For 19 films that contain phosphorus, the band gap, electron affinity and surface energy were calculated with PBEsol using the unnamed code and are given below.

| crystal | crystal structure | film | band gap (eV) | electron affinity (eV) | surface energy (J/m²) |
|---|---|---|---|---|---|
| GaIn2AsP2(010) | Cc | 6.2 Å | 0.42 | 4.8 | 0.701 |
| Ba2CuP2O8(001) | C2/m | 13.2 Å | 0.47 | 4.5 | 0.329 |
| Ba2Ag2BiP(11-20) | P-6m2 | 4.7 Å | 0.62 | 2.8 | 0.628 |
| Sr2ZnAsP(110) | Cmc2_1 | 16.3 Å | 0.73 | 2.0 | 0.954 |
| B2PN(11-20) | P3m1 | 5.8 Å | 0.82 | 4.5 | -0.170 |
| Al4PN3(11-20) | P3m1 | 8.2 Å | 0.94 | 3.6 | 1.021 |
| InP(110) | zinc blende | 16.6 Å | 0.96 | 4.2 | 0.693 |
| AlGaInP3(11-20) | P3m1 | 9.9 Å | 0.97 | 4.4 | 0.794 |
| GaInP2(110) | Pmn2_1 | 7.1 Å | 0.98 | 3.5 | 0.999 |
| GaAlP2(11-20) | R3m | 11.6 Å | 1.07 | 4.5 | 0.944 |
| InBP2(11-20) | R3m | 3.6 Å | 1.16 | 4.2 | 0.252 |
| AlGaIn2P4(010) | Cm | 8.0 Å | 1.27 | 4.2 | 0.774 |
| AlGa3P2N2(010) | Cm | 8.8 Å | 1.28 | 4.1 | 0.879 |
| AlP(110) | zinc blende | 7.7 Å | 1.33 | 4.5 | 0.983 |
| In4AsP3(11-20) | P3m1 | 8.4 Å | 1.39 | 3.9 | 0.562 |
| Ga2In3As3P2(11-20) | R3m | 4.1 Å | 1.60 | 3.7 | 0.490 |
| AlGa3PN3(010) | Cm | 6.7 Å | 1.61 | 3.8 | 0.915 |
| AlIn4As2P3(11-20) | R3m | 4.2 Å | 1.73 | 3.7 | 0.521 |
| Ga2AsP(11-20) | P3m1 | 3.9 Å | 1.83 | 3.8 | 0.583 |

In this set, GaIn2AsP2(010) has the smallest band gap, 0.42 eV, and Ga2AsP(11-20) the largest, 1.83 eV. The electron affinity does not follow the band gap in any clear way here.